### Table of bulk modulus, elastic constant C33 and density for crystals of space group P-3m1 that contain tin

The table lists 13 crystals of space group P-3m1 that contain tin with their bulk modulus, elastic constant C33 and density. We calculate all values with SevenNet-0 in SevenNet.

| crystal | bulk modulus (GPa) | C33 (GPa) | density (g/cm³) |
|---|---|---|---|
| CuAu5Sn6 | 69.5 | 92.32 | 10.6 |
| Cu5Au3Sn8 | 76.0 | 103.74 | 9.3 |
| Ti3SnPb2O9 | 171.2 | 283.20 | 7.3 |
| NiPdSn2 | 107.2 | 158.30 | 8.7 |
| SnSiO4 | 98.9 | 205.09 | 2.6 |
| AgAu5Sn6 | 67.1 | 91.15 | 10.4 |
| CoNi2Sn6 | 83.8 | 104.64 | 8.0 |
| Ba3Ti2SnO9 | 154.7 | 285.59 | 6.3 |
| SnPb2S3 | 50.3 | 64.96 | 6.6 |
| Co2NiSn6 | 90.6 | 113.50 | 8.0 |
| Nb2SnO6 | 143.7 | 209.92 | 6.2 |
| CoAu5Sn6 | 77.3 | 103.23 | 10.8 |
| CuPdSn2 | 89.7 | 136.79 | 8.4 |

SnPb2S3 shows the lowest bulk modulus, 50.3 GPa. Ti3SnPb2O9 shows the highest, 171.2 GPa. The elastic constant C33 and the bulk modulus tend to rise together. A higher elastic constant C33 usually goes with a higher bulk modulus.

An exception is Cu5Au3Sn8 against CoAu5Sn6: Cu5Au3Sn8 has the higher elastic constant C33 of the two (103.74 GPa against 103.23 GPa), yet its bulk modulus of 76.0 GPa is lower than that of CoAu5Sn6 (77.3 GPa). Group the crystals. Those that contain oxygen (4 of them) average 142.1 GPa in bulk modulus. The remaining ones average 79.1 GPa.